### Table of band gap, mean nearest-neighbour distance and density for crystals of space group Amm2 that contain phosphorus

This entry records band gap, mean nearest-neighbour distance and density of 18 crystals of space group Amm2 that contain phosphorus. The values were calculated with PBEsol, using Quantum ESPRESSO 7.5. The mean atomic mass needed no calculation beyond the formula.

| crystal | band gap (eV) | mean nearest-neighbour distance (Å) | mean atomic mass (u) | density (g/cm³) |
|---|---|---|---|---|
| Li4PC2N3 | 2.11 | 1.6062 | 12 | 1.442 |
| Li4SiPCN3 | 1.41 | 1.7171 | 14 | 1.444 |
| Li4Si2PN3 | 0.53 | 1.8156 | 16 | 1.608 |
| Li5PS4Cl2 | 2.60 | 2.2183 | 22 | 2.029 |
| Al3GaP4 | 1.45 | 2.3637 | 34 | 2.800 |
| SrCa3Zn2P4 | 0.26 | 2.4592 | 46 | 2.960 |
| Al4SbP3 | 0.30 | 2.4044 | 40 | 2.990 |
| Al3InP4 | 1.27 | 2.3832 | 40 | 3.079 |
| MgSiP2O8 | 3.44 | 1.5884 | 20 | 3.266 |
| B4PN3 | 0.26 | 1.6286 | 15 | 3.311 |
| Al2GaInP4 | 1.29 | 2.3819 | 45 | 3.494 |
| Al4Sb3P | 0.34 | 2.5235 | 63 | 3.917 |
| AlGa2InP4 | 1.05 | 2.3785 | 51 | 3.926 |
| Al2GaInAs3P | 0.48 | 2.4544 | 62 | 4.382 |
| AlGaIn2AsP3 | 0.70 | 2.4306 | 62 | 4.404 |
| Ga4Sb3P | 0.00 | 2.5065 | 84 | 5.332 |
| TaNb5P6 | 0.00 | 2.5214 | 69 | 7.399 |
| Hg4SiPbP4 | 0.00 | 2.4689 | 116 | 8.320 |

- A tendency showed between mean nearest-neighbour distance and mean atomic mass: the two mostly rose together.
- Against this tendency, Li4SiPCN3 had a larger mean nearest-neighbour distance than MgSiP2O8 (1.7171 Å and 1.5884 Å) but a lower mean atomic mass (14 u and 20 u).
- Al4SbP3 and AlGa2InP4 were a further exception: Al4SbP3 had the larger mean nearest-neighbour distance (2.4044 Å against 2.3785 Å), yet its mean atomic mass was lower than that of AlGa2InP4 (40 u against 51 u).
- With a mean nearest-neighbour distance of 2.4544 Å, Al2GaInAs3P was close to Hg4SiPbP4 at 2.4689 Å. In mean atomic mass, however, the two stood apart, at 62 u and 116 u.